**Debye temperature and lattice parameter a of crystals with the fcc structure**

Calculations with optB86b-vdW in VASP 6.6.1 provide the Debye temperature and lattice parameter a of the 7 crystals with the fcc structure compiled below.

| crystal | elastic Debye temperature (K) | a (Å) |
|---|---|---|
| Ru | 543 | 3.79 |
| Co | 517 | 3.49 |
| Ni | 496 | 3.49 |
| Cu | 358 | 3.60 |
| Pt | 231 | 3.95 |
| Ag | 227 | 4.09 |
| Au | 140 | 4.12 |

A larger lattice parameter a generally goes with a lower Debye temperature in this set. Comparing Ru with Ni gives a counterexample. The lattice parameter a of Ru (3.79 Å) exceeds that of Ni (3.49 Å), while the Debye temperature of Ru (543 K) is higher than that of Ni (496 K). Ru has the highest Debye temperature in the table (543 K), and Au the lowest Debye temperature (140 K).